This table collects 15 crystals that contain indium together with their minimum direct gap and volume per atom. The values come from calculations with PBEsol, run in the unnamed plane-wave code.

| crystal | minimum direct gap (eV) | volume per atom (Å³) |
|---|---|---|
| AlIn3As4 (P-43m) | 0.200 | 26.682 |
| Ga2In2AsP3 (Cm) | 0.586 | 23.253 |
| Al2GaInSe6 (Cm) | 0.659 | 23.554 |
| Cs2InAgCl6 (Fm-3m) | 0.788 | 27.991 |
| AlGaIn2P4 (R3m) | 0.904 | 22.763 |
| Ba2In2O5 (Ima2) | 0.992 | 16.776 |
| Al2Ga3InN6 (P3m1) | 1.101 | 11.712 |
| Al3InAs4 (Amm2) | 1.115 | 24.062 |
| Al3InAs2N2 (C2) | 1.130 | 16.600 |
| AlIn3O6 (Cm) | 1.250 | 12.142 |
| Al5In3P8 (Cm) | 1.503 | 22.142 |
| Al2Ga5InN8 (P-42m) | 1.795 | 11.597 |
| Y2GaInN4 (R-3m) | 1.805 | 12.595 |
| Al3Ga2InN6 (Pm) | 1.817 | 11.526 |
| K2InBO4 (F-43m) | 2.024 | 15.891 |

The minimum direct gap and the volume per atom tend to move in opposite directions: where the minimum direct gap is larger, the volume per atom is mostly smaller. Here is one case that does not fit: the minimum direct gap is 1.503 eV for Al5In3P8 and 1.101 eV for Al2Ga3InN6, while the volume per atom is 22.142 Å³ for Al5In3P8 and 11.712 Å³ for Al2Ga3InN6, so Al5In3P8 has the larger volume per atom of the two. Of all the crystals in the table, Cs2InAgCl6 has the largest volume per atom, 27.991 Å³, and Al3Ga2InN6 has the smallest, 11.526 Å³. On average, the volume per atom is 12.806 Å³ for the 5 crystals that contain nitrogen and 21.526 Å³ for the remaining ones. Al2Ga3InN6 and Al3InAs4 have nearly the same minimum direct gap (1.101 eV and 1.115 eV), but clearly different values of the volume per atom: 11.712 Å³ and 24.062 Å³.